Degree of spin polarisation near the Fermi level and volume per atom computed for crystals of space group P3m1 that contain sulfur

The table lists the degree of spin polarisation near the Fermi level and volume per atom of 10 crystals of space group P3m1 that contain sulfur, calculated with PBE+D3(BJ) in the unnamed plane-wave code.

| crystal | degree of spin polarisation (%) | volume per atom (Å³) |
|---|---|---|
| VSn2Se2S4 | 80 | 21.6 |
| VMoTe2S2 | 56 | 20.4 |
| VPtSe3S | 77 | 19.4 |
| VAsSe2S2 | 24 | 19.3 |
| NbVSe2S2 | 19 | 19.0 |
| NbReSe2S2 | 9 | 18.9 |
| VPSe2S2 | 12 | 18.4 |
| Ti2VSe2S4 | 19 | 18.3 |
| TaReSeS3 | 11 | 18.2 |
| VReSe2S2 | 9 | 17.5 |

The 3 crystals that contain rhenium have a mean degree of spin polarisation near the Fermi level of 10 %, the others a mean of 41 %. The degree of spin polarisation near the Fermi level and the volume per atom tend to rise together: a higher degree of spin polarisation near the Fermi level usually comes with a larger volume per atom. Ti2VSe2S4 and NbReSe2S2 run counter to this tendency. The degree of spin polarisation near the Fermi level of Ti2VSe2S4 (19 %) exceeds that of NbReSe2S2 (9 %), whereas the volume per atom of Ti2VSe2S4 (18.3 Å³) is smaller than that of NbReSe2S2 (18.9 Å³).